## Calculated densities of states near the Fermi level for crystals that contain gold

Using FLEUR with PBE, we computed the densities of states near the Fermi level of 10 crystals that contain gold. The results are listed in the table. The crystal structures used here had been relaxed beforehand with r2SCAN. The column with the mean atomic mass was added from the formulas and was not an output of the calculations.

```
crystal,structure,DOS within 0.2 eV of the Fermi level (states/eV per atom),mean atomic mass (u)
AuPd3,I4/mmm,1.405,129.06
Ag2AuBi2,Cmce,0.447,166.13
InAuPd2Sn,P3m1,0.404,128.67
Au3Pd3Sn2,Pmm2,0.398,143.45
InCu2AgAu2,I4mm,0.341,123.95
InAu3,Pmmn,0.311,176.43
InCu2Au2Sn,I4mm,0.307,125.76
Mg5Au,R32,0.300,53.08
LiAu,CsCl type,0.244,101.95
BaAu2S2,I4/mmm,0.034,119.08
```

I found that a higher density of states near the Fermi level usually went together with a higher mean atomic mass. AuPd3 and InAu3 went against this. With 1.405 states/eV per atom, AuPd3 had a higher density of states near the Fermi level than InAu3, which had 0.311 states/eV per atom. Even so, the mean atomic mass of AuPd3, 129.06 u, was lower than that of InAu3, 176.43 u. Of all the crystals in the table, AuPd3 had the highest density of states near the Fermi level (1.405 states/eV per atom), and BaAu2S2 had the lowest density of states near the Fermi level (0.034 states/eV per atom). Whether each of these crystals can be made was not shown by these calculations, and a few of them exist only on paper.